So what's in the table: 6 films that contain oxygen, with band gap, surface energy and work function for each, worked out using PBEsol in VASP.

| crystal | crystal structure | film | band gap (eV) | surface energy (J/m²) | work function (eV) |
|---|---|---|---|---|---|
| WMoO5(010) | Amm2 | 7.5 Å | 0.00 | 0.9 | 4.216 |
| ZnO(110) | rock salt | 9.0 Å | 0.00 | 1.6 | 5.193 |
| MgZnO2(100) | Cmmm | 15.5 Å | 0.00 | 3.0 | 5.981 |
| TiVO4(100) | I-4m2 | 7.5 Å | 0.00 | 0.6 | 4.668 |
| Mn2ZnO6(10-11) | P-31m | 11.9 Å | 0.00 | 0.5 | 6.438 |
| SrFeCuO3(010) | Amm2 | 7.9 Å | 0.00 | 0.7 | 3.601 |

Sorting by work function doesn't put surface energy in any recognisable order here.